Below are lattice parameter a and formation energy for 10 crystals of space group Pm-3n. These are calculated values, obtained with PET-OMAD-S in UPET 0.3.1.

| crystal | a (Å) | formation energy (eV/atom) |
|---|---|---|
| AlRu3 | 4.784 | 0.0684 |
| GaRe3 | 4.862 | 0.2199 |
| AlW3 | 4.956 | -0.0349 |
| AgMo3 | 4.978 | 0.3711 |
| Nb3Si | 5.062 | -0.4097 |
| Nb3As | 5.093 | -0.3849 |
| Ti3Hg | 5.117 | -0.2096 |
| Nb3Al | 5.146 | -0.1773 |
| MgNb3 | 5.217 | 0.2391 |
| Nb3Tl | 5.280 | 0.1471 |

We find no clear trend of the formation energy with the lattice parameter a in this set. Of all crystals listed, Nb3Tl has the largest lattice parameter a (5.280 Å) and AlRu3 the smallest (4.784 Å). The mean lattice parameter a is 5.160 Å for crystals that contain niobium, of which there are 5. For the rest it is 4.939 Å.